Computed maximum atomic spin moment and maximum gap near the Fermi level for a set of point defects in crystals that contain oxygen

Listed below are 8 point defects in crystals that contain oxygen and their maximum atomic spin moment and maximum gap near the Fermi level, each computed in SIESTA 5.4.2 with PBE+U. Prior to these calculations, the structures had been relaxed using r2SCAN.

```
crystal    crystal structure                        defect  max. spin moment of an atom (μB)  max. gap near the Fermi level (eV)
HfVO4                 Pmn2_1    Bi-doped, cell of 24 atoms                              1.07                                1.22
ZrCrO3                  Pnma                       8.33% N                              3.62                                0.71
ZrHfTi2O8                 Cm    Al-doped, cell of 36 atoms                              0.23                                2.92
Zr2HfTiO8              I-42m  Zr vacancy, cell of 23 atoms                              0.70                                3.00
AlCuO2                  R-3m    Mn-doped, cell of 28 atoms                              4.20                                1.10
MnAgPO4                  P-1    Sn-doped, cell of 28 atoms                              4.67                                0.73
LiVMnO4                 Cmcm                       6.25% N                              4.59                                1.19
TiO2                  P3_121     F-doped, cell of 27 atoms                              0.37                                3.31
```

An inverse relation between maximum gap near the Fermi level and maximum atomic spin moment is observed: a larger maximum gap near the Fermi level mostly goes with a smaller maximum atomic spin moment. This does not hold for LiVMnO4 with 6.25% N compared with ZrCrO3 with 8.33% N. With a larger maximum gap near the Fermi level, 1.19 eV versus 0.71 eV, LiVMnO4 with 6.25% N nonetheless has a larger maximum atomic spin moment, 4.59 μB versus 3.62 μB. Of the crystals listed, F-doped TiO2 has the largest maximum gap near the Fermi level, 3.31 eV, and ZrCrO3 with 8.33% N has the smallest maximum gap near the Fermi level, 0.71 eV.